# Volume per atom and density of crystals that contain oxygen

For 7 crystals that contain oxygen, the volume per atom and density were calculated with MACE-MPA-0+D3(BJ) in MACE and collected in the table below.

| crystal | volume per atom (Å³) | density (g/cm³) |
|---|---|---|
| BaSr2Ti3O9 (P-3m1) | 12.3 | 5.4 |
| Cs2PbO3 (Cmcm) | 22.7 | 6.4 |
| SnPbO3 (Cmcm) | 14.3 | 8.7 |
| NbBO4 (I4_1/amd) | 9.0 | 5.1 |
| HfTiO4 (I-4m2) | 12.8 | 6.3 |
| Na2SO4 (Fddd) | 12.7 | 2.7 |
| AcClO (P4/nmm) | 20.5 | 7.5 |

In most pairs of crystals, the one with the larger volume per atom also had the higher density. Cs2PbO3 and SnPbO3 did not fit this. The volume per atom of Cs2PbO3 was larger (22.7 Å³ against 14.3 Å³), but its density, 6.4 g/cm³, was lower than the 8.7 g/cm³ of SnPbO3. All densities in this data set follow from the mean atomic mass in u divided by the volume per atom in Å³, times 1.6605 to convert to g/cm³. The largest volume per atom in the table belonged to Cs2PbO3 (22.7 Å³), the smallest to NbBO4 (9.0 Å³).